Band gap and volume per atom for a set of crystals of space group P-3m1

This table lists the band gap and volume per atom of 13 crystals of space group P-3m1, which I calculated with PBEsol+D3 in SIESTA.

```
crystal   band gap (eV)  volume per atom (Å³)
BiSe              0.000                28.693
AsSe              0.000                22.014
MgBe2As2          0.364                15.339
MgBe2P2           0.478                13.783
MgB2I8            0.653                37.281
BaCd2P2           0.890                24.184
SrCd2P2           0.981                22.605
AlIn2N3           1.195                11.160
MgB2Br8           1.964                28.725
MgZnO2            2.132                 9.403
MgB2Cl8           3.285                23.420
Na3BrCl2          4.344                22.929
Cs3BrCl2          4.679                42.459
```

Across this table, the band gap shows no clear dependence on the volume per atom. The 3 crystals that contain bromine have a mean volume per atom of 31.371 Å³, the others one of 20.788 Å³. The band gaps here come from PBEsol+D3, and they are usually smaller than what is measured.